Crystals that contain titanium: formation energy, density and volume per atom

Below are 9 crystals that contain titanium. The columns give their formation energy, density and volume per atom. These values come from r2SCAN+rVV10 calculations in VASP. The mean atomic mass is not a calculated result. It follows from the formula.

<table>
<tr><th>crystal</th><th>structure</th><th>formation energy (eV/atom)</th><th>mean atomic mass (u)</th><th>density (g/cm³)</th><th>volume per atom (Å³)</th></tr>
<tr><td>Ti3SnS8</td><td>P-3m1</td><td>−1.272</td><td>43.23</td><td>3.54</td><td>20.291</td></tr>
<tr><td>HfTiTe2Se2</td><td>P3m1</td><td>−1.156</td><td>106.58</td><td>6.65</td><td>26.611</td></tr>
<tr><td>Hf2TiSe4S2</td><td>P-3m1</td><td>−1.525</td><td>87.21</td><td>6.25</td><td>23.161</td></tr>
<tr><td>TiPtSe4</td><td>C2/m</td><td>−0.801</td><td>93.14</td><td>6.93</td><td>22.320</td></tr>
<tr><td>TiMo2Se4S2</td><td>P-3m1</td><td>−0.859</td><td>68.86</td><td>5.73</td><td>19.968</td></tr>
<tr><td>Ti3AlC2</td><td>P6_3/mmc</td><td>−0.929</td><td>32.43</td><td>4.27</td><td>12.627</td></tr>
<tr><td>Ti3Ir3Si2Ge</td><td>P-62m</td><td>−0.954</td><td>94.34</td><td>10.64</td><td>14.726</td></tr>
<tr><td>ZrTiO4</td><td>I-4m2</td><td>−3.557</td><td>33.85</td><td>4.38</td><td>12.838</td></tr>
<tr><td>HfTiPb2O6</td><td>P4/mmm</td><td>−2.762</td><td>73.68</td><td>9.44</td><td>12.953</td></tr>
</table>

The volume per atom mostly grows with the mean atomic mass. A few crystals may break this pattern. Compare Ti3Ir3Si2Ge with Ti3SnS8. The mean atomic mass is higher for Ti3Ir3Si2Ge, at 94.34 u against 43.23 u. The volume per atom of Ti3Ir3Si2Ge, 14.726 Å³, is nevertheless smaller than that of Ti3SnS8, 20.291 Å³. The largest volume per atom belongs to HfTiTe2Se2, with 26.611 Å³. The smallest belongs to Ti3AlC2, with 12.627 Å³.